**Computed values of minimum direct gap, volume per atom and density for crystals that contain tin**

For 12 crystals that contain tin, the minimum direct gap, volume per atom and density were calculated with PBEsol using CP2K 2026.2. The results are collected in the following table.

```
crystal               minimum direct gap (eV)  volume per atom (Å³)  density (g/cm³)
Hf3SnO8 (P3m1)                          3.969                  29.3              3.7
Hf3SnO8 (I-42m)                         3.712                  11.1              9.8
Si3SnO8 (P3)                            3.322                  17.3              2.6
SnSiO4 (C2)                             3.127                  17.7              3.3
KLiSn4Cl10 (I422)                       2.851                  26.0              3.5
HfSnPb2O6 (P4mm)                        2.414                  14.1              9.5
Sr4GeSnO8 (C2/m)                        2.349                  14.2              5.6
Mg2SnO4 (spinel)                        1.913                  11.7              4.7
SnPbO3 (R3m)                            1.664                  14.4              8.6
SrAlSnH (P3m1)                          1.260                  22.4              4.4
VCoSn (half-Heusler)                    1.108                  16.1              7.9
BaSn2PbO6 (Pmm2)                        1.040                  14.4              7.8
```

A higher density generally goes together with a smaller volume per atom in this table. The tendency does not hold for SnPbO3 and Mg2SnO4. Although the density of SnPbO3 is higher (8.6 g/cm³, compared with 4.7 g/cm³), its volume per atom of 14.4 Å³ is larger than the 11.7 Å³ of Mg2SnO4. That SnPbO3 is denser than Mg2SnO4 while occupying more volume per atom is due to the mass of its atoms: they average 75 u, compared with 33 u in Mg2SnO4.